**Density of states near the Fermi level, distance to the site's neighbours and change in volume per atom for point defects in crystals that contain hydrogen**

The table lists density of states near the Fermi level, distance to the site's neighbours and change in volume per atom for 17 point defects in crystals that contain hydrogen. I calculated all values with PBEsol in VASP 6.6.1.

<table>
<tr><th>crystal</th><th>crystal structure</th><th>defect</th><th>DOS within 0.4 eV of the Fermi level (states/eV per atom)</th><th>mean distance to neighbours (Å)</th><th>change in volume (%)</th></tr>
<tr><td>AlFe3H</td><td>Pm-3m</td><td>25% Cd</td><td>0.69</td><td>2.64</td><td>3.0</td></tr>
<tr><td>TiH2</td><td>fluorite</td><td>Sn-doped, cell of 48 atoms</td><td>0.46</td><td>2.54</td><td>2.8</td></tr>
<tr><td>Y2H2C</td><td>P-3m1</td><td>N-doped, cell of 30 atoms</td><td>0.20</td><td>2.47</td><td>-1.5</td></tr>
<tr><td>CaNiH3</td><td>cubic perovskite</td><td>Mg-doped, cell of 35 atoms</td><td>0.16</td><td>2.45</td><td>-2.0</td></tr>
<tr><td>CaNiGeH</td><td>P4/nmm</td><td>25% Ga</td><td>0.38</td><td>2.35</td><td>0.0</td></tr>
<tr><td>ZrGaH3</td><td>Cmcm</td><td>N-doped, cell of 30 atoms</td><td>0.23</td><td>2.26</td><td>5.4</td></tr>
<tr><td>Hf2HC</td><td>R-3m</td><td>N-doped, cell of 28 atoms</td><td>0.44</td><td>2.22</td><td>-0.8</td></tr>
<tr><td>GdH2</td><td>fluorite</td><td>25% Lu</td><td>0.35</td><td>2.17</td><td>-3.8</td></tr>
<tr><td>TiH</td><td>rock salt</td><td>Hf-doped, cell of 32 atoms</td><td>0.85</td><td>2.15</td><td>1.6</td></tr>
<tr><td>TiNbH4</td><td>R-3m</td><td>Zr-doped, cell of 24 atoms</td><td>0.38</td><td>2.03</td><td>3.3</td></tr>
<tr><td>BaAlAgH6</td><td>F-43m</td><td>Cd-doped, cell of 36 atoms</td><td>0.09</td><td>2.02</td><td>2.0</td></tr>
<tr><td>ZrH</td><td>P4_2/mmc</td><td>6.25% Hf</td><td>0.55</td><td>2.00</td><td>-0.4</td></tr>
<tr><td>V2H</td><td>I4_1/amd</td><td>12.5% Ni</td><td>0.69</td><td>1.81</td><td>-2.2</td></tr>
<tr><td>Li4RhH4</td><td>I4/m</td><td>Pd-doped, cell of 36 atoms</td><td>0.13</td><td>1.80</td><td>0.3</td></tr>
<tr><td>ZrCoH3</td><td>Cmcm</td><td>12.5% Ni</td><td>0.44</td><td>1.73</td><td>0.2</td></tr>
<tr><td>FeHO2</td><td>Pnma</td><td>6.25% N</td><td>0.49</td><td>1.73</td><td>0.2</td></tr>
<tr><td>CaCuH3</td><td>cubic perovskite</td><td>Co-doped, cell of 40 atoms</td><td>0.13</td><td>1.66</td><td>-1.1</td></tr>
</table>

Sorting by change in volume per atom gives no clear order in the density of states near the Fermi level. Crystals that contain titanium (3 of them) show a mean density of states near the Fermi level of 0.56 states/eV per atom. The others show 0.35 states/eV per atom. Of all entries, Hf-doped TiH has the highest density of states near the Fermi level (0.85 states/eV per atom) and Cd-doped BaAlAgH6 the lowest (0.09 states/eV per atom).